# Maximum shift of a host atom and outward shift of the neighbours across point defects in crystals that contain tin

Using VASP 6.6.1 at the PBEsol level, we have calculated the maximum shift of a host atom and outward shift of the neighbours of 9 point defects in crystals that contain tin, and the table below sets them side by side.

```
crystal    crystal structure                                                       defect  max. shift of a host atom (Å)  mean outward shift of neighbours (Å)
Zr3Sn                  Pm-3n                                 Sn vacancy, cell of 31 atoms                            0.0                                -0.003
MgRuSn4               I4/mcm                                 Mg vacancy, cell of 23 atoms                            0.1                                -0.074
Si2GeSnO8               Cmmm    O vacancy (next to 1 Ge, 1 Si and 1 Sn), cell of 23 atoms                            0.4                                -0.103
Si3GeSnC3                 Cm                                 Ge vacancy, cell of 31 atoms                            0.3                                -0.210
Si5Sn                   P3m1                                 Sn vacancy, cell of 23 atoms                            0.7                                -0.625
LiAg2Sn              Heusler                          Li-on-Ag antisite, cell of 32 atoms                            0.0                                 0.012
SiGe2Sn3                P3m1         Ge vacancy (next to 1 Ge and 3 Si), cell of 23 atoms                            2.1                                -0.571
SnPb4Te5                C2/m  Sn-on-Te antisite (next to 5 Pb and 1 Sn), cell of 30 atoms                            0.2                                -0.110
LaSn3             Cu3Au type                                 La vacancy, cell of 31 atoms                            0.1                                -0.144
```

We can see a general tendency here: where the maximum shift of a host atom is larger, the outward shift of the neighbours is mostly smaller. The tendency does not hold for the O vacancy in Si2GeSnO8 and the La vacancy in LaSn3. With a larger maximum shift of a host atom (0.4 Å against 0.1 Å), the O vacancy in Si2GeSnO8 still has a larger outward shift of the neighbours (-0.103 Å against -0.144 Å). Among the crystals, 4 contain silicon. Their maximum shift of a host atom averages 0.9 Å, and that of the others averages 0.1 Å.